## Calculated effective hole mass and band gap of crystals that contain scandium

This table gives the effective hole mass and band gap of 9 crystals that contain scandium. The figures were calculated, using r2SCAN within VASP. We take the structures as relaxed with PBEsol, a separate method from the one behind the tabulated values. Unlike the other columns, the mean atomic mass is fixed by the formula and was not computed.

```
crystal     structure  mean atomic mass (u)  hole mass (mₑ)  band gap (eV)
ScAl2InSb4       Pmm2                  87.6           0.316            1.0
YSc2InN4        I-4m2                  43.7           0.426            1.2
Sc2SnPbO6         R32                  51.2           3.164            1.3
ScAl2In2N5        R3m                  39.9           0.620            1.6
ScBN2            P3m1                  20.9           1.024            2.4
ScAl2SbO6          R3                  31.7           1.500            3.1
LaSc2AlO6       P-3m1                  35.2           1.273            3.6
ScAl6GaN8          P1                  24.3           2.006            4.2
LuScSi2O7          C2                  35.3           2.801            5.4
```

The largest band gap in the table belongs to LuScSi2O7, at 5.4 eV, and the smallest to ScAl2InSb4, at 1.0 eV. There is a tendency, rather than a strict rule, for a larger band gap to accompany a lower mean atomic mass. The trend does not hold for LuScSi2O7 and ScBN2. Although the band gap of LuScSi2O7 is larger (5.4 eV against 2.4 eV), its mean atomic mass of 35.3 u is higher than the 20.9 u of ScBN2. The 3 crystals that contain indium have a mean band gap of 1.3 eV, the others a mean of 3.3 eV.